Below are the mean nearest-neighbour distance, maximum zone-centre phonon frequency without LO shift, minimum optical phonon frequency and formation energy of 18 crystals that contain barium. All values come from PBEsol calculations run in the unnamed code.

<table>
<tr><th>crystal</th><th>structure</th><th>mean nearest-neighbour distance (Å)</th><th>max. phonon at Γ, no LO shift (cm⁻¹)</th><th>min. optical phonon at Γ (cm⁻¹)</th><th>formation energy (eV/atom)</th></tr>
<tr><td>BaSn5</td><td>P6/mmm</td><td>3.1301</td><td>130.60</td><td>35</td><td>-0.389</td></tr>
<tr><td>Ba3InO</td><td>Pm-3m</td><td>2.9329</td><td>145.48</td><td>37</td><td>-1.282</td></tr>
<tr><td>BaAu5</td><td>P6/mmm</td><td>2.8613</td><td>148.30</td><td>30</td><td>-0.287</td></tr>
<tr><td>BaGe5</td><td>P6/mmm</td><td>2.7611</td><td>210.99</td><td>50</td><td>-0.249</td></tr>
<tr><td>Ba2ZrTiSe6</td><td>Fm-3m</td><td>2.7226</td><td>270.88</td><td>-59</td><td>-1.531</td></tr>
<tr><td>BaTiSe3</td><td>cubic perovskite</td><td>2.7005</td><td>224.89</td><td>34</td><td>-1.464</td></tr>
<tr><td>BaPtSi3</td><td>I4mm</td><td>2.6228</td><td>351.73</td><td>117</td><td>-0.707</td></tr>
<tr><td>Ba2ZrTiS6</td><td>Fm-3m</td><td>2.6000</td><td>451.07</td><td>-86</td><td>-1.799</td></tr>
<tr><td>BaSrZr2O6</td><td>R3m</td><td>2.2014</td><td>818.96</td><td>-142</td><td>-3.350</td></tr>
<tr><td>Ba2ZrTiO6</td><td>Fm-3m</td><td>2.1687</td><td>778.84</td><td>110</td><td>-3.305</td></tr>
<tr><td>Ba2ScRuO6</td><td>Fm-3m</td><td>2.1477</td><td>754.42</td><td>116</td><td>-2.574</td></tr>
<tr><td>Ba2LaRuO6</td><td>R-3</td><td>2.1467</td><td>729.42</td><td>42</td><td>-2.456</td></tr>
<tr><td>Ba2NbGaO6</td><td>P4/mmm</td><td>2.1342</td><td>689.45</td><td>-59</td><td>-2.739</td></tr>
<tr><td>BaTiO3</td><td>P4mm</td><td>2.0838</td><td>519.35</td><td>-110</td><td>-3.225</td></tr>
<tr><td>BaZrAl2O6</td><td>R32</td><td>1.9904</td><td>749.86</td><td>-232</td><td>-2.978</td></tr>
<tr><td>BaHfAl2O6</td><td>R32</td><td>1.9888</td><td>750.65</td><td>-239</td><td>-2.965</td></tr>
<tr><td>BaTiAl2O6</td><td>R32</td><td>1.9197</td><td>787.89</td><td>-322</td><td>-2.779</td></tr>
<tr><td>BaSO4</td><td>Cmcm</td><td>1.6895</td><td>1100.61</td><td>32</td><td>-2.330</td></tr>
</table>

For the formation energy, the range runs from -3.350 eV/atom for BaSrZr2O6 up to -0.249 eV/atom for BaGe5. There is a tendency for a higher formation energy to come with a lower maximum zone-centre phonon frequency without LO shift, with some exceptions. One exception is BaSO4 compared with BaTiO3: BaSO4 has the higher formation energy of the two (-2.330 eV/atom against -3.225 eV/atom), yet its maximum zone-centre phonon frequency without LO shift is higher (1100.61 cm⁻¹ against 519.35 cm⁻¹). The phonon frequencies are listed with imaginary values shown as negative numbers. Any such value tells us the structure isn't stable in this form.